## Computed mean nearest-neighbour distance and density of states near the Fermi level of sheets that contain molybdenum

The following table reports calculated values of the mean nearest-neighbour distance and density of states near the Fermi level for 13 sheets that contain molybdenum, obtained at the PBE level in SIESTA 5.4.2.

\begin{tabular}{lrr}
\hline
crystal & mean nearest-neighbour distance (Å) & DOS within 0.2 eV of the Fermi level (states/eV per atom) \\
\hline
WMoTe4 & 2.7649 & 0.17 \\
HfMo2TeSe5 & 2.6132 & 0.24 \\
TiMo2Se6 & 2.5564 & 0.27 \\
WMoS6 & 2.2620 & 0.37 \\
WMoSe6 & 2.4145 & 0.42 \\
NbMoTe4 & 2.8074 & 0.42 \\
MoS2 & 2.4228 & 0.46 \\
MoSe2 & 2.5687 & 0.46 \\
VMoTe4 & 2.7502 & 0.54 \\
VMoSe2S2 & 2.4317 & 0.58 \\
ZrMoS4 & 2.4714 & 0.62 \\
HfMoTe2Se2 & 2.6959 & 0.65 \\
MoSnTe4 & 2.8643 & 0.74 \\
\hline
\end{tabular}

Within this table, the mean nearest-neighbour distance and the density of states near the Fermi level show no clear relation to each other.